# Computed band gap, density, formation energy and mean nearest-neighbour distance for a set of crystals that contain cadmium

This section turns to 11 crystals that contain cadmium, whose band gap, density, formation energy and mean nearest-neighbour distance were computed with r2SCAN as implemented in VASP 6.6.1 and are listed in the table that follows.

```
crystal	band gap (eV)	density (g/cm³)	formation energy (eV/atom)	mean nearest-neighbour distance (Å)
Cd2TeSe (P-3m1)	0.000	7.013	-0.503	2.92
LiCd2Ge (F-43m)	0.000	6.482	-0.029	2.94
Mg2Cd2Te3Se (Fmm2)	1.901	4.683	-0.876	2.69
Rb5Cd2As3 (I4/mmm)	0.000	4.395	-0.311	3.28
CdIr4 (R-3m)	0.000	19.384	0.108	2.71
Cd2Ag3BiO6 (C2/m)	0.000	7.472	-0.827	2.12
LaCd (CsCl type)	0.000	6.886	-0.380	3.40
MgCd4HgS6 (Cm)	1.503	4.782	-0.837	2.52
Zn3CdSe4 (P-43m)	1.573	5.360	-0.809	2.49
ZnCd2TeSe2 (P-3m1)	0.000	6.862	-0.476	2.81
Cd2HgTe2Se (I-4m2)	0.353	6.335	-0.487	2.76
```

Of all the crystals listed, LaCd shows the largest mean nearest-neighbour distance (3.40 Å), while the smallest mean nearest-neighbour distance belongs to Cd2Ag3BiO6 (2.12 Å). Looking across the table, the mean nearest-neighbour distance is mostly larger where the formation energy is higher, even if this does not hold for every pair of crystals. The comparison between CdIr4 and Cd2TeSe does not fit this picture. The formation energy of CdIr4 is 0.108 eV/atom, higher than the −0.503 eV/atom of Cd2TeSe, but the mean nearest-neighbour distance of CdIr4 is smaller, at 2.71 Å compared with 2.92 Å. Likewise, LiCd2Ge has a higher formation energy than LaCd, with −0.029 eV/atom as opposed to −0.380 eV/atom, but its mean nearest-neighbour distance is smaller: 2.94 Å for LiCd2Ge and 3.40 Å for LaCd.